For 13 films that contain aluminium, GPAW calculations at the PBE+D3 level give the ionisation energy, electron affinity and minimum direct gap shown below. Before these calculations, each structure was relaxed with PBE.

| crystal | crystal structure | film | ionisation energy (eV) | electron affinity (eV) | minimum direct gap (eV) |
|---|---|---|---|---|---|
| AlGaO3(0001) | R-3 | 17.9 Å | 6.624 | 3.12 | 3.50 |
| AlH3(11-20) | R-3c | 11.2 Å | 6.590 | 4.86 | 2.11 |
| Al2O3(0001) | R-3c | 17.5 Å | 6.515 | 1.72 | 4.79 |
| Al5GaN6(10-10) | P31m | 14.1 Å | 5.856 | 2.94 | 2.92 |
| Al6As5P(010) | Cm | 6.0 Å | 5.437 | 5.04 | 0.43 |
| AlB3N4(11-20) | P3m1 | 6.8 Å | 5.364 | 3.11 | 2.27 |
| Al2PN(11-20) | P3m1 | 7.0 Å | 5.325 | 3.79 | 1.53 |
| Al2SbAs(11-20) | R3m | 4.2 Å | 5.211 | 3.47 | 1.90 |
| AlGaSbAs(11-20) | P3m1 | 4.2 Å | 5.199 | 3.55 | 1.71 |
| AlInSbP(11-20) | P3m1 | 4.3 Å | 5.101 | 3.54 | 1.67 |
| AlGaSbP(11-20) | R3m | 8.3 Å | 5.019 | 4.06 | 1.17 |
| AlN(10-10) | P6_3/mmc | 11.5 Å | 4.639 | 2.90 | 1.74 |
| AlGa2As2N(010) | Imm2 | 7.7 Å | 4.434 | 4.25 | 0.18 |

Minimum direct gap ranges from 0.18 eV for AlGa2As2N(010) to 4.79 eV for Al2O3(0001). A larger minimum direct gap tends to go with a smaller electron affinity.

Compare AlH3(11-20) with AlInSbP(11-20). With 2.11 eV, AlH3(11-20) has the larger minimum direct gap (against 1.67 eV), yet its electron affinity of 4.86 eV is larger than the 3.54 eV of AlInSbP(11-20). The 4 entries that contain arsenic average 1.05 eV in minimum direct gap, against 2.41 eV for all other entries.